### Table of band gaps for crystals that contain sulfur

Listed are 12 crystals that contain sulfur and their band gaps. The calculations used r2SCAN0 and were carried out in VASP. The structures come from an earlier relaxation with PBEsol. Unlike the other columns, the mean atomic mass needs no calculation. The formula fixes it.

```
crystal,structure,band gap (eV),mean atomic mass (u)
CdPb2Se2S,Immm,1.74,119.47
Zn2TeS,P3m1,2.25,72.60
WS3,P2_1/c,2.35,70.00
Zn2Cd2TeSe2S,P3m1,2.40,84.15
InS,Pnnm,2.50,73.44
CdS,P6_3mc,3.16,72.23
GeSeS,I2_12_12_1,3.50,61.22
CuCSN,P6_3mc,3.93,30.41
SrLi2GeS4,I-42m,4.15,37.80
ZnS,zinc blende,4.50,48.72
Cs2SiS4,C2/m,4.76,60.31
ZnBeS2,P-4m2,5.04,34.63
```

The band gap is largest for ZnBeS2, at 5.04 eV, and smallest for CdPb2Se2S, at 1.74 eV. Crystals with a larger band gap tend to have a lower mean atomic mass. Compare Cs2SiS4 with CuCSN. With 4.76 eV against 3.93 eV, Cs2SiS4 has the larger band gap. Its mean atomic mass, however, is higher, at 60.31 u against 30.41 u. Splitting the table helps here. The 3 crystals that contain cadmium have a mean band gap of 2.43 eV, the others one of 3.66 eV.